Films with (001) faces: electron affinity, minimum direct gap and ionisation energy

We begin with a table of 7 films with (001) faces and their electron affinity, minimum direct gap and ionisation energy. The values come from calculations with HSE06@PBE, carried out in GPAW 26.7.0. Before these calculations, the structures had been relaxed with another method, PBE.

```
crystal        crystal structure    film  electron affinity (eV)  minimum direct gap (eV)  ionisation energy (eV)
KNa2AuO2(001)               Pnnm   5.9 Å                    2.07                    2.315                   4.367
SrO(001)               rock salt  15.6 Å                    1.03                    3.818                   4.851
WSBr(001)                  F-43m  10.1 Å                    3.39                    1.511                   4.874
MgO(001)               rock salt   8.5 Å                    1.48                    5.047                   6.530
ZrO2(001)               I4_1/amd  16.2 Å                    2.11                    5.184                   7.155
AlGaS3(001)                 C2/m   6.9 Å                    4.48                    3.107                   7.337
MgC2(001)                 I4/mmm   8.4 Å                    3.72                    4.121                   7.704
```

Crystals with a higher ionisation energy tend to have a larger electron affinity as well. The tendency is not without exceptions. Compare SrO(001) with KNa2AuO2(001): the ionisation energy of SrO(001), 4.851 eV, is higher than the 4.367 eV of KNa2AuO2(001), and yet the electron affinity of SrO(001), 1.03 eV, is smaller than that of KNa2AuO2(001), 2.07 eV. A similar ionisation energy does not mean a similar electron affinity. SrO(001) (4.851 eV) and WSBr(001) (4.874 eV) show this, with electron affinities of 1.03 eV and 3.39 eV. The ionisation energy ranges from 4.367 eV for KNa2AuO2(001) to 7.704 eV for MgC2(001).